Calculated density of states near the Fermi level and work function for films that contain nitrogen

For this exercise we calculated the density of states near the Fermi level and work function of 11 films that contain nitrogen with PW91, using VASP, and collected the results in the table. We did not relax the structures again, since they had already been relaxed with PBEsol.

| crystal | crystal structure | film | DOS within 0.2 eV of the Fermi level (states/eV per atom) | work function (eV) |
|---|---|---|---|---|
| Ta3Mo3As2N4(10-10) | – | 7 Å, As at the surface | 0.579 | 4.9 |
| TaN(11-20) | WC type | 8.8 Å | 0.507 | 4.5 |
| TaMoN2(10-10) | – | 7 Å, N at the surface | 0.445 | 4.4 |
| NbN(11-20) | WC type | 13.2 Å | 0.390 | 4.1 |
| Nb2CN(11-20) | P3m1 | 8.1 Å | 0.541 | 3.9 |
| ZrNbN2(11-20) | P-6m2 | 9.1 Å | 0.554 | 3.8 |
| ScN(001) | rock salt | 11.2 Å | 0.016 | 3.5 |
| HfTi2CN2(110) | I4/mmm | 8.8 Å | 0.307 | 3.0 |
| HfTiN2(010) | Pmmn | 8.8 Å | 0.445 | 2.4 |
| ZrHfN2(110) | P4/mmm | 9.0 Å | 0.416 | 2.1 |
| Ba2N(10-11) | R-3m | 16.8 Å | 0.589 | 2.1 |

The density of states near the Fermi level ranges from 0.016 states/eV per atom for ScN(001) to 0.589 states/eV per atom for Ba2N(10-11). Sorting the crystals by density of states near the Fermi level does not bring any order into the work function. Although Ta3Mo3As2N4(10-10) and Ba2N(10-11) agree closely in density of states near the Fermi level (0.579 states/eV per atom and 0.589 states/eV per atom), the work function of Ta3Mo3As2N4(10-10) is 4.9 eV and that of Ba2N(10-11) is 2.1 eV.